**Crystals of three elements compared by shear modulus, elastic constant C12 and volume per atom**

The table covers 13 crystals of three elements. Each row gives shear modulus, elastic constant C12 and volume per atom as calculated with PBEsol, using VASP.

| crystal | structure | shear modulus (GPa) | C12 (GPa) | volume per atom (Å³) |
|---|---|---|---|---|
| V2W3C5 | P-6m2 | 219.25 | 228 | 9.851 |
| Ta2VMo3 | P4/mmm | 76.60 | 165 | 15.598 |
| Al2CoCu | Heusler | 70.56 | 140 | 12.041 |
| Ti2PtSi2 | P4/mbm | 105.47 | 132 | 14.485 |
| BaVO3 | cubic perovskite | 120.54 | 124 | 11.851 |
| CdSnS2 | P4/mmm | 30.90 | 70 | 21.576 |
| CdHgO2 | R-3m | 12.48 | 56 | 16.452 |
| Al2InP3 | P3m1 | 40.34 | 52 | 22.016 |
| GaAuTe2 | I-42d | 20.58 | 47 | 29.487 |
| BaMgS2 | R-3m | 26.42 | 44 | 24.103 |
| TlCuS2 | P-4m2 | 22.06 | 38 | 21.810 |
| CaLiAs | P-6m2 | 29.13 | 32 | 20.973 |
| BeSeO4 | I-4 | 25.75 | -11 | 13.087 |

Crystals with a higher shear modulus mostly have a smaller volume per atom, though not without exception. Al2InP3 and CdHgO2 go against this: Al2InP3 has the higher shear modulus (40.34 GPa against 12.48 GPa), yet its volume per atom is larger, 22.016 Å³ against 16.452 Å³.